### Computed formation energy and band gap for crystals of space group Pmm2 that contain oxygen

The table below lists the formation energy and band gap of 17 crystals of space group Pmm2 that contain oxygen, all calculated with PBE in GPAW 26.7.0. Calculations of this kind say nothing about whether all these crystals can be made. Some of them exist only as predictions.

```
crystal       formation energy (eV/atom)  band gap (eV)
SrZr2PbO6                         -2.877           3.34
Cs2TaNbO6                         -2.516           1.88
TiHClO                            -1.269           0.00
Hf3NbO8                           -3.122           0.00
KTiTeO                            -1.367           0.00
Ba2ScTaO6                         -3.112           1.32
Zr2HfTiO8                         -3.251           2.31
BaCaTi2O6                         -3.073           2.08
Sr2TiSnO6                         -2.639           2.37
Ba3HfTi2O9                        -3.140           2.15
KNaLa2Sn4O12                      -2.081           1.27
CrMoO6                            -1.655           0.00
Ca2ZrTiO6                         -3.134           2.99
Sr2ZrSnO6                         -2.726           2.39
W3MoO12                           -2.095           0.34
LaCoSeO2                          -1.705           0.00
ZrHf3O8                           -3.414           4.42
```

A mean band gap of 3.09 eV applies to the 5 crystals that contain zirconium, against 0.95 eV for all other entries. There is a general tendency for the formation energy to be lower in crystals whose band gap is larger. Exceptions exist. Take Cs2TaNbO6: its band gap, 1.88 eV, is larger than that of Hf3NbO8, 0.00 eV. Yet its formation energy, -2.516 eV/atom, is higher than that of Hf3NbO8, -3.122 eV/atom.